### Calculated effective electron mass and minimum direct gap for crystals of space group R3 that contain oxygen

Listed below are 14 crystals of space group R3 that contain oxygen. Their effective electron mass and minimum direct gap were calculated in GPAW 26.7.0 with PBEsol. The mean atomic mass is not a calculated result. It follows from the formula.

```
crystal     electron mass (mₑ)  minimum direct gap (eV)  mean atomic mass (u)
CaZn5O6                  0.202                    1.140                    39
ZnCdGe2O6                0.207                    2.035                    42
Zn3TeO6                  0.220                    1.212                    42
Zn2SiSnO6                0.255                    2.494                    37
YGa2InO6                 0.258                    2.596                    44
Al2GaInO6                0.284                    3.288                    33
Na2NbBiO6                0.486                    1.644                    44
NaTiSnBiO6               0.728                    2.493                    49
Li2NbBiO6                0.737                    1.592                    41
LaAlBi2O6                0.870                    2.791                    68
CsCdAs3O6                0.881                    2.646                    51
CsZnAs3O6                0.885                    2.965                    47
ZnSnBi2O6                1.064                    3.206                    70
TiZn2GeO6                1.545                    2.898                    35
```

On the whole, the larger the minimum direct gap, the larger the effective electron mass. An exception is Al2GaInO6: its minimum direct gap is larger than that of CsCdAs3O6 (3.288 eV against 2.646 eV), yet its effective electron mass is smaller (0.284 mₑ against 0.881 mₑ). Minimum direct gap hardly separates YGa2InO6 and CsCdAs3O6 (2.596 eV, 2.646 eV), but effective electron mass does (0.258 mₑ, 0.881 mₑ).

Whether each of these crystals can be made is not shown by such calculations, and some are known only on paper.